Here we look at 13 point defects in crystals that contain fluorine. Their outward shift of the neighbours and maximum atomic spin moment were calculated with PBEsol, using VASP 6.6.1, and are collected in the table.

| crystal | crystal structure | defect | mean outward shift of neighbours (Å) | max. spin moment of an atom (μB) |
|---|---|---|---|---|
| CdSnF6 | R-3 | Sn vacancy, +1.2% biaxial strain in the (0001) plane, cell of 31 atoms | −0.39 | 0.865 |
| K2SiF6 | Fm-3m | F vacancy, cell of 35 atoms | −0.07 | 0.203 |
| ZrVF6 | Fm-3m | Zr-on-V antisite, cell of 32 atoms | 0.03 | 2.516 |
| Mg3ZnF8 | Cmmm | F vacancy (site 3 of 3), cell of 23 atoms | 0.03 | 0.035 |
| LiNbF6 | R-3 | Li vacancy, cell of 31 atoms | 0.04 | 0.084 |
| CsBe2BO3F2 | R32 | F vacancy, cell of 35 atoms | 0.06 | 0.143 |
| Li2MnF4 | Cmmm | Mn-on-Li antisite, cell of 28 atoms | 0.08 | 4.538 |
| Lu2YF9 | P-3m1 | Lu vacancy, cell of 35 atoms | 0.08 | 0.400 |
| NaF | rock salt | Na vacancy, cell of 31 atoms | 0.13 | 0.084 |
| CaF2 | fluorite | Ca vacancy, cell of 47 atoms | 0.15 | 0.148 |
| MgFeF4 | Cmmm | Mg vacancy, cell of 23 atoms | 0.21 | 3.956 |
| KLuF4 | R-3m | K-on-Lu antisite, cell of 24 atoms | 0.28 | 0.291 |
| AgHF2 | R-3m | H vacancy, cell of 31 atoms | 0.46 | 0.116 |

The outward shift of the neighbours ranges from −0.39 Å for the Sn vacancy in CdSnF6 up to 0.46 Å for the H vacancy in AgHF2. If we sort the crystals by maximum atomic spin moment, the outward shift of the neighbours goes up and down without a clear pattern.